## Outward shift of the neighbours, defect formation energy and maximum shift of a host atom of oxygen vacancies

This section reports the outward shift of the neighbours, defect formation energy and maximum shift of a host atom of 16 oxygen vacancies. The values were computed at the MACE-MPA-0+D3(BJ) level using MACE 0.3.16.

```
crystal,crystal structure,defect,mean outward shift of neighbours (Å),defect formation energy (eV),max. shift of a host atom (Å)
In2Ge2O7,Fd-3m,"O vacancy (4-fold site), cell of 43 atoms",-0.09,4.82,0.10
K2TaNbO6,Amm2,"O vacancy (site 4 of 5), cell of 29 atoms",0.10,5.06,0.14
Li3BrO,Pm-3m,"O vacancy, cell of 39 atoms",0.16,5.73,0.16
Li3PO4,Pmn2_1,"O vacancy (site 1 of 3), cell of 31 atoms",-0.14,5.79,0.17
MgSb2O6,P4_2/mnm,"O vacancy (site 2 of 2), cell of 35 atoms",0.08,4.17,0.20
Ba3Ti2SnO9,Cmm2,"O vacancy (next to 1 Sn and 1 Ti), cell of 29 atoms",0.00,4.28,0.22
Al5HO8,P6_3mc,"O vacancy (site 2 of 4), cell of 27 atoms",-0.04,8.02,0.23
Ba2NbGaO6,P4/mmm,"O vacancy (next to 2 Ga), cell of 29 atoms",0.25,3.93,0.25
LuAl3O6,Cm,"O vacancy (site 3 of 6), cell of 29 atoms",-0.03,7.88,0.26
K2NaNb3O9,P3m1,"O vacancy (site 3 of 3), cell of 29 atoms",0.23,4.62,0.29
AlInCu2O4,P-3m1,"O vacancy (next to 3 Al and 1 Cu), cell of 31 atoms",-0.04,5.59,0.38
Mg3In2SiO8,Cm,"O vacancy (site 6 of 8), cell of 27 atoms",0.35,5.44,0.40
Hf3SnO8,P3m1,"O vacancy (site 4 of 4), cell of 35 atoms",-0.36,4.20,0.49
HfSiSn2O8,Cmm2,"O vacancy (site 1 of 4), cell of 23 atoms",-0.11,4.93,0.57
ZrHfPb2O6,R3m,"O vacancy (3-fold site), cell of 29 atoms",0.10,5.02,0.62
Si3GeO8,C2/m,"O vacancy (site 1 of 3), cell of 35 atoms",-0.12,6.10,0.64
```

The defect formation energy ranges from 3.93 eV for the O vacancy in Ba2NbGaO6 to 8.02 eV for the O vacancy in Al5HO8. Knowing the defect formation energy of a crystal in this table says little about its outward shift of the neighbours. With defect formation energies of 4.28 eV and 4.20 eV, the O vacancy in Ba3Ti2SnO9 and the O vacancy in Hf3SnO8 are close in defect formation energy. In outward shift of the neighbours they are far apart, at 0.00 Å and -0.36 Å. A mean defect formation energy of 7.16 eV is found for the 3 crystals that contain aluminium. The rest of the table gives a mean of 4.93 eV.